# Elastic constant C44, formation energy, maximum zone-centre phonon frequency without LO shift and elastic constant C33 computed for a set of crystals that contain tin

Listed below are 12 crystals that contain tin with their elastic constant C44, formation energy, maximum zone-centre phonon frequency without LO shift and elastic constant C33, all calculated with PET-OMat-S using UPET.

| crystal | C44 (GPa) | formation energy (eV/atom) | max. phonon at Γ, no LO shift (cm⁻¹) | C33 (GPa) |
|---|---|---|---|---|
| ScRe5Sn2C2 (I4/mmm) | 37.60 | 0.2502 | 761.7 | 364 |
| Cu5Pd4Sn3 (P3m1) | 13.12 | -0.2457 | 179.3 | 194 |
| CoCu2Sn (P4mm) | 45.24 | 0.1407 | 206.6 | 191 |
| CoAuSn2 (R3) | 37.98 | -0.0902 | 225.7 | 170 |
| AgPd2Sn (P-6m2) | 47.01 | -0.1955 | 183.9 | 142 |
| NbSnH4 (R-3m) | 2.94 | 0.1536 | 1576.6 | 138 |
| GeSn5N8 (I-4) | 75.56 | 0.2415 | 720.9 | 120 |
| Cu2SiSnP4 (I-4) | 31.30 | -0.0816 | 432.1 | 106 |
| Ge7Sn5 (P3) | 26.02 | 0.0519 | 243.3 | 105 |
| Ag5AuSn6 (P-3m1) | 18.53 | -0.0139 | 164.1 | 93 |
| CdSnSbN (P3m1) | 7.04 | 0.3530 | 532.8 | 90 |
| BaSnS2 (R-3m) | 35.72 | -1.2037 | 217.7 | 67 |

The maximum zone-centre phonon frequency without LO shift ranges from 164.1 cm⁻¹ for Ag5AuSn6 to 1576.6 cm⁻¹ for NbSnH4. In general, the formation energy is higher where the maximum zone-centre phonon frequency without LO shift is higher. An exception appears when BaSnS2 is compared with Ag5AuSn6. With a maximum zone-centre phonon frequency without LO shift of 217.7 cm⁻¹ against 164.1 cm⁻¹, BaSnS2 has the higher maximum zone-centre phonon frequency without LO shift, while its formation energy (-1.2037 eV/atom) is lower than that of Ag5AuSn6 (-0.0139 eV/atom).